## Computed distance to the site's neighbours, change in volume per atom and maximum gap near the Fermi level across phosphorus-doped crystals

The table lists distance to the site's neighbours, change in volume per atom and maximum gap near the Fermi level for 10 phosphorus-doped crystals, all calculated with PBEsol in VASP.

```
crystal     crystal structure                     defect  mean distance to neighbours (Å)  change in volume (%)  max. gap near the Fermi level (eV)
Si                    diamond  P-doped, cell of 54 atoms                             2.35                  -0.5                               0.401
NbAg3Se4                P-43m  P-doped, cell of 32 atoms                             2.41                  -0.7                               1.207
Ru2BiAsO6                  R3  P-doped, cell of 40 atoms                             1.74                   0.7                               0.667
Cd3TeSe2                 P2_1  P-doped, cell of 24 atoms                             2.48                  -1.3                               0.361
SnSiO4                   P2_1  P-doped, cell of 24 atoms                             2.22                   6.9                               1.063
Si5Ge                    C2/m  P-doped, cell of 24 atoms                             2.36                  -1.4                               0.338
Mg2ZnCdTe4                 Cm  P-doped, cell of 32 atoms                             2.47                  -2.2                               1.326
NiO                      R-3m  P-doped, cell of 28 atoms                             2.13                   3.0                               0.278
Cd2SeS                   P3m1  P-doped, cell of 36 atoms                             2.48                  -0.8                               0.537
SiO2                       C2  P-doped, cell of 24 atoms                             2.23                   0.2                               2.739
```

Although P-doped SnSiO4 and P-doped SiO2 are close in distance to the site's neighbours, at 2.22 Å and 2.23 Å, their changes in volume per atom of 6.9 % and 0.2 % are well apart. On the whole, crystals with a larger distance to the site's neighbours have a smaller change in volume per atom, though not without exception.

The trend fails for P-doped SnSiO4 and P-doped Ru2BiAsO6. Although the distance to the site's neighbours of P-doped SnSiO4 is larger (2.22 Å, against 1.74 Å), its change in volume per atom is larger, at 6.9 % against 0.7 %. P-doped Cd2SeS and P-doped Si5Ge likewise break the pattern. Although the distance to the site's neighbours of P-doped Cd2SeS is larger (2.48 Å against 2.36 Å), its change in volume per atom is larger (-0.8 % against -1.4 %). The 4 crystals that contain oxygen have a mean distance to the site's neighbours of 2.08 Å, the others one of 2.42 Å.